# Computed mean nearest-neighbour distance, density and formation energy of crystals of space group P-43m

The table below lists the mean nearest-neighbour distance, density and formation energy of 10 crystals of space group P-43m, all calculated with SevenNet-l3i5 in SevenNet.

| crystal | mean nearest-neighbour distance (Å) | density (g/cm³) | formation energy (eV/atom) |
|---|---|---|---|
| AlIn3As4 | 2.573 | 4.968 | -0.2974 |
| Zr3HfS8 | 2.580 | 4.672 | -1.3240 |
| Na3CaBiSe4 | 2.877 | 3.552 | -0.8546 |
| Si3Sn5 | 2.659 | 4.758 | 0.1412 |
| Ge7C | 2.236 | 5.145 | 0.2768 |
| AlIn3N4 | 2.023 | 6.099 | -0.2811 |
| Ca4Mg3Ge4Pb | 2.947 | 3.794 | -0.4622 |
| Hf3SnO8 | 2.074 | 9.583 | -2.9988 |
| SiSn3C4 | 2.033 | 6.098 | 0.5712 |
| AlIn3P4 | 2.473 | 4.106 | -0.3361 |

On the whole, crystals with a higher density have a smaller mean nearest-neighbour distance, though there are exceptions. Si3Sn5 does not fit this tendency: its density is higher than that of AlIn3P4 (4.758 g/cm³ against 4.106 g/cm³), yet its mean nearest-neighbour distance is larger (2.659 Å against 2.473 Å). Grouping by whether they contain tin, we find a mean density of 6.813 g/cm³ for the 3 that do and 4.619 g/cm³ for those that do not. The density spans from 3.552 g/cm³ for Na3CaBiSe4 up to 9.583 g/cm³ for Hf3SnO8. If we change only one element and move it down its group, the density does not change in one direction: AlIn3N4 6.099 g/cm³, AlIn3P4 4.106 g/cm³, AlIn3As4 4.968 g/cm³.